**Computed maximum shift of a host atom and outward shift of the neighbours across point defects in crystals that contain tantalum**

This table covers 11 point defects in crystals that contain tantalum. Their maximum shift of a host atom and outward shift of the neighbours come from PBE+D3(BJ) calculations run in VASP 6.6.1.

\begin{tabular}{lrrrr}
\hline
crystal & crystal structure & defect & max. shift of a host atom (Å) & mean outward shift of neighbours (Å) \\
\hline
Ta3NbS8 & Imm2 & Ta vacancy (site 1 of 2), cell of 23 atoms & 0.09 & 0.0 \\
TaSe2 & P6\_3/mmc & Ta vacancy (site 2 of 2), cell of 35 atoms & 0.09 & 0.0 \\
Ta2WMoSe8 & Pmm2 & Se vacancy (next to 2 Mo and 1 Ta), cell of 23 atoms & 0.15 & -0.1 \\
Ta2Mo2SeS7 & P3m1 & Mo vacancy (site 1 of 2), cell of 35 atoms & 0.33 & 0.0 \\
Ta2WMoS8 & Pmm2 & S vacancy (next to 2 Mo and 1 Ta), cell of 23 atoms & 0.05 & 0.0 \\
TaW2MoSe8 & Pmm2 & Ta-on-W antisite (site 1 of 2), cell of 24 atoms & 0.06 & 0.0 \\
TaWSe3S & P3m1 & Se-on-S antisite, cell of 24 atoms & 0.03 & 0.0 \\
TaMo3Te3S5 & Pm & S vacancy (site 4 of 5), cell of 23 atoms & 0.24 & -0.1 \\
TaMo3Te2S6 & P-6m2 & S vacancy (site 2 of 3), cell of 35 atoms & 0.45 & 0.2 \\
Hf2TaSeS5 & P3m1 & S vacancy (site 2 of 5), cell of 35 atoms & 0.03 & 0.0 \\
Ta2Se & P4/nmm & Se vacancy, cell of 23 atoms & 0.08 & 0.0 \\
\hline
\end{tabular}

A mean maximum shift of a host atom of 0.21 Å holds for the 6 crystals that contain molybdenum. The remaining ones average 0.06 Å. Across the table, the outward shift of the neighbours says little about the maximum shift of a host atom.